Here we compare density of states near the Fermi level, volume per atom and Fermi velocity for 6 crystals that contain hafnium. The values come from calculations with SCAN+rVV10, run in VASP. Unlike the other values, the mean atomic mass is not computed. It is read off the formula.

```
crystal  structure  DOS within 0.2 eV of the Fermi level (states/eV per atom)  volume per atom (Å³)  mean Fermi velocity (×10⁵ m/s)  mean atomic mass (u)
HfTiN2        R-3m                                                       0.38                  10.5                            6.68                    64
HfBe2       P6/mmm                                                       0.51                  12.8                            5.09                    66
HfCuN2        P3m1                                                       0.86                  11.5                            2.54                    68
YHfN2         R-3m                                                       0.21                  12.7                            9.18                    74
ZrHfN2        R-3m                                                       0.30                  11.7                            8.55                    74
LaHfN2        R-3m                                                       0.26                  14.0                            7.34                    86
```

Look at density of states near the Fermi level and Fermi velocity side by side. A higher density of states near the Fermi level usually comes with a lower Fermi velocity. Not every crystal fits. ZrHfN2 has a higher density of states near the Fermi level than LaHfN2 (0.30 states/eV per atom against 0.26 states/eV per atom), but a higher Fermi velocity (8.55 ×10⁵ m/s against 7.34 ×10⁵ m/s).